# Table of volume per atom and density for crystals of space group I4/mmm

For 20 crystals of space group I4/mmm, the volume per atom and density were calculated with PBE, using VASP, and are listed below. The column of mean atomic mass is derived from the formula alone.

| crystal | volume per atom (Å³) | density (g/cm³) | mean atomic mass (u) |
|---|---|---|---|
| Sr | 54.4 | 2.67 | 87.6 |
| Sr2V | 38.6 | 3.24 | 75.4 |
| Na2I | 36.7 | 2.61 | 57.6 |
| Sr3N | 30.3 | 3.79 | 69.2 |
| Sr2TlO2 | 29.6 | 4.61 | 82.3 |
| In3As | 25.8 | 6.75 | 104.8 |
| Cd2TeSe5 | 24.5 | 6.34 | 93.4 |
| YSe3 | 24.1 | 5.62 | 81.5 |
| Ge5P | 23.1 | 4.71 | 65.7 |
| Zr2Br | 22.9 | 6.34 | 87.5 |
| SnS3 | 22.2 | 4.01 | 53.7 |
| SbC2 | 17.9 | 4.51 | 48.6 |
| TaGe3 | 17.5 | 9.45 | 99.7 |
| Mo2Sn | 17.3 | 9.93 | 103.5 |
| Be3I | 17.0 | 3.77 | 38.5 |
| RuSi4 | 15.7 | 4.51 | 42.7 |
| Co2Te | 14.6 | 9.29 | 81.8 |
| Be4S | 11.8 | 1.91 | 13.6 |
| MoH6 | 6.7 | 3.60 | 14.6 |
| MgH4 | 6.1 | 1.53 | 5.7 |

Across the table, the mean atomic mass mostly increases with the density. Ge5P and Sr depart from this tendency. The density of Ge5P is higher (4.71 g/cm³ against 2.67 g/cm³), but its mean atomic mass is lower (65.7 u against 87.6 u). Density equals mean atomic mass over volume per atom. For Sr the volume per atom is 54.4 Å³, for Ge5P it is 23.1 Å³. The extra room taken by the atoms of Sr makes it less dense than Ge5P despite their greater mass. Of all entries, Mo2Sn has the highest density (9.93 g/cm³) and MgH4 the lowest density (1.53 g/cm³).